### Calculated work function and density of states near the Fermi level for films that contain silver

Here 8 films that contain silver appear with their work function and density of states near the Fermi level, each computed with PBEsol using PySCF. A relaxation with PBE provides the crystal structures used here.

\begin{tabular}{lrrrr}
\hline
crystal & crystal structure & film & work function (eV) & DOS within 0.2 eV of the Fermi level (states/eV per atom) \\
\hline
Ag5Se3S2(110) & – & 10 Å, S at the surface & 6.0 & 0.954 \\
Ag5Te2Se3(110) & – & 10 Å, Te at the surface & 5.3 & 0.843 \\
InAgSn(11-20) & P3m1 & 5.1 Å & 4.2 & 0.519 \\
Ag5Se3Br2(110) & – & 10 Å, Br at the surface & 5.9 & 0.759 \\
InAgAu3(11-20) & P3m1 & 9.2 Å & 4.8 & 0.361 \\
AgSe(110) & – & 10 Å, Se at the surface & 5.9 & 0.907 \\
CdAg2(001) & Immm & 18.0 Å & 4.2 & 0.309 \\
LiAg2(0001) & P-3m1 & 20.5 Å & 4.1 & 0.280 \\
\hline
\end{tabular}

The work function peaks at 6.0 eV for Ag5Se3S2(110) and bottoms out at 4.1 eV for LiAg2(0001). In most pairs of crystals, the one with the larger work function also has the higher density of states near the Fermi level. Compare Ag5Se3Br2(110) with Ag5Te2Se3(110): Ag5Se3Br2(110) has the larger work function (5.9 eV versus 5.3 eV) but the lower density of states near the Fermi level (0.759 states/eV per atom versus 0.843 states/eV per atom). Of the crystals, 4 contain selenium. Their mean work function is 5.8 eV, compared with 4.3 eV for the rest.